Using VASP 6.6.1 at the PBE+U level, we calculated the minimum direct gap, electron affinity and ionisation energy of 6 films that contain oxygen. The values are listed below. The geometries come from an earlier relaxation with PBEsol.

```
crystal         crystal structure    film  minimum direct gap (eV)  electron affinity (eV)  ionisation energy (eV)
ZnCdO2(100)                Pmn2_1  10.2 Å                      1.0                   4.979                     6.0
ZnO(10-10)               wurtzite   8.4 Å                      1.6                   4.628                     6.2
Mg2ZnO3(11-20)              P-3m1   9.0 Å                      1.7                   3.205                     4.9
ZnSnO3(001)                  C2/m   5.9 Å                      2.2                   5.543                     7.6
V2O5(010)                    Pmmn   5.8 Å                      2.2                   4.721                     6.6
TiO2(001)                P4_2/mnm   7.4 Å                      2.2                   3.471                     5.6
```

The electron affinity and the ionisation energy broadly move together. A crystal with a larger electron affinity will usually have a higher ionisation energy, though not always. Compare ZnCdO2(100) with ZnO(10-10): ZnCdO2(100) has the larger electron affinity (4.979 eV against 4.628 eV) but the lower ionisation energy (6.0 eV against 6.2 eV). Of the crystals in the table, ZnSnO3(001) has the highest ionisation energy (7.6 eV) and Mg2ZnO3(11-20) the lowest ionisation energy (4.9 eV).